For 6 sheets that contain carbon, the mean nearest-neighbour distance, energy above the bulk and minimum direct gap were obtained from PBE+D3(BJ) calculations in GPAW 26.7.0 and are collected in the following table.

| crystal | form | mean nearest-neighbour distance (Å) | energy above the bulk (J/m²) | minimum direct gap (eV) |
|---|---|---|---|---|
| SiPbCS | 2 layers | 2.034 | 0.24 | 0.38 |
| Ge2CO2 | single layer | 1.856 | 0.37 | 1.67 |
| Si2CO2 | 3 layers | 1.726 | 0.37 | 2.72 |
| VSbC2 | single layer | 2.000 | 0.44 | 1.44 |
| NbBiC2 | single layer | 2.118 | 0.51 | 1.74 |
| K2Pb3C3O9F2 | 2 layers | 1.712 | 0.52 | 3.11 |

The smallest mean nearest-neighbour distance is obtained for K2Pb3C3O9F2, with 1.712 Å, and the largest for NbBiC2, with 2.118 Å. Crystals with a larger mean nearest-neighbour distance tend to have a smaller minimum direct gap. Contrary to this tendency, NbBiC2 has a larger mean nearest-neighbour distance than VSbC2 (2.118 Å against 2.000 Å), while its minimum direct gap is larger (1.74 eV against 1.44 eV).